Results table: shear modulus, density and bulk modulus of elemental crystals

Calculated with TPSS in VASP, the shear modulus, density and bulk modulus of 9 elemental crystals are collected in the table below.

```
crystal,structure,shear modulus (GPa),density (g/cm³),bulk modulus (GPa)
Bi,Pm-3m,16.86,10.1,49.96
Ge,Pm-3m,19.64,6.6,87.30
Sb,Pm-3m,22.02,6.8,58.76
Al,fcc,34.66,2.8,87.02
Pd,fcc,51.08,11.9,191.84
Ta,bcc,77.32,16.8,208.91
W,bcc,161.97,19.1,321.41
Rh,fcc,166.79,12.4,282.40
Ir,fcc,235.45,22.3,368.58
```

As a general tendency, a higher bulk modulus goes with a higher density in this table. Against the tendency, Ge shows a higher bulk modulus than Bi (87.30 GPa vs. 49.96 GPa), while its density is lower (6.6 g/cm³ vs. 10.1 g/cm³). At the top of the density range sits Ir with 22.3 g/cm³. At the bottom is Al with 2.8 g/cm³.